## Calculated ionisation energy and minimum direct gap of sheets that contain bismuth

For 10 sheets that contain bismuth, the ionisation energy and minimum direct gap were calculated with r2SCAN+rVV10, using VASP. The results are given in the table below. Before these calculations, the structures were relaxed with PBEsol.

\begin{tabular}{lrr}
\hline
crystal & ionisation energy (eV) & minimum direct gap (eV) \\
\hline
BiSbTe3 & 5.28 & 1.20 \\
Bi4Se3S3 & 4.93 & 1.29 \\
BiSb3S6 & 6.01 & 1.24 \\
BiSbN2F2 & 6.58 & 2.43 \\
BiSb3Se6 & 5.65 & 1.09 \\
BiAsN2F2 & 6.23 & 2.81 \\
Bi3SbTe6 & 5.41 & 1.30 \\
BiSb3Te6 & 5.18 & 1.13 \\
BiSbS3 & 6.06 & 1.48 \\
Bi2Se3 & 6.19 & 1.55 \\
\hline
\end{tabular}

In most cases, the crystals with a higher ionisation energy are also those with a larger minimum direct gap. One exception concerns BiSb3Se6 and Bi4Se3S3. The ionisation energy is higher for BiSb3Se6 (5.65 eV) than for Bi4Se3S3 (4.93 eV), while the minimum direct gap of BiSb3Se6, at 1.09 eV, is smaller than that of Bi4Se3S3, at 1.29 eV. Although the ionisation energy of BiAsN2F2 (6.23 eV) is close to that of Bi2Se3 (6.19 eV), their minimum direct gap differs clearly: 2.81 eV against 1.55 eV.